Calculated change in volume per atom, maximum gap near the Fermi level and distance to the site's neighbours of sodium-doped crystals

Below you will find 7 sodium-doped crystals, together with their change in volume per atom, maximum gap near the Fermi level and distance to the site's neighbours. These numbers were calculated using GPAW 26.7.0 and PBE.

```
crystal   crystal structure                      defect  change in volume (%)  max. gap near the Fermi level (eV)  mean distance to neighbours (Å)
Li5CuCl6               P3m1  Na-doped, cell of 36 atoms                 1.973                                1.74                             2.64
CaF2               fluorite  Na-doped, cell of 24 atoms                 0.799                                7.04                             2.48
CaCdF4               P4/mmm  Na-doped, cell of 24 atoms                 0.348                                4.68                             2.47
SrS               rock salt  Na-doped, cell of 32 atoms                -0.448                                2.67                             3.06
CaMgF4               P4/mmm  Na-doped, cell of 24 atoms                -0.458                                6.17                             2.39
Ca3SiO5                 R3m  Na-doped, cell of 27 atoms                -0.929                                3.07                             2.50
RbKH2                  R-3m  Na-doped, cell of 28 atoms                -2.647                                3.08                             2.71
```

The change in volume per atom ranges from -2.647 % for Na-doped RbKH2 up to 1.973 % for Na-doped Li5CuCl6. Sorting the table by distance to the site's neighbours does not put the change in volume per atom into any recognisable order.